Table of computed densities of states near the Fermi level for crystals of space group P-6m2

Calculations with revPBE in GPAW provided the densities of states near the Fermi level of the 6 crystals of space group P-6m2 collected in the following table. Structural relaxation preceded these calculations and was performed with rev-vdW-DF2. The mean atomic mass follows from the formula of each compound and is included for reference, not as a calculated result.

\begin{tabular}{lrr}
\hline
crystal & DOS within 0.2 eV of the Fermi level (states/eV per atom) & mean atomic mass (u) \\
\hline
ReMoS4 & 0.61 & 68.4 \\
ReMoSe4 & 0.56 & 99.7 \\
Ga2BiBr & 0.24 & 107.1 \\
WSbCl & 0.74 & 113.7 \\
ReMoTe4 & 0.64 & 132.1 \\
WBiI & 0.96 & 173.2 \\
\hline
\end{tabular}

The values of the density of states near the Fermi level span the interval between 0.24 states/eV per atom, found for Ga2BiBr, and 0.96 states/eV per atom, found for WBiI. In general, the mean atomic mass tends to be higher where the density of states near the Fermi level is higher. A counterexample is provided by ReMoS4 and Ga2BiBr. With a density of states near the Fermi level of 0.61 states/eV per atom, ReMoS4 exceeds the 0.24 states/eV per atom of Ga2BiBr in this respect, yet its mean atomic mass is lower: 68.4 u, as opposed to 107.1 u for Ga2BiBr. In the series ReMoS4 0.61 states/eV per atom, ReMoSe4 0.56 states/eV per atom, ReMoTe4 0.64 states/eV per atom, a single element is replaced by the next one down its group of the periodic table, but the density of states near the Fermi level neither rises nor falls consistently.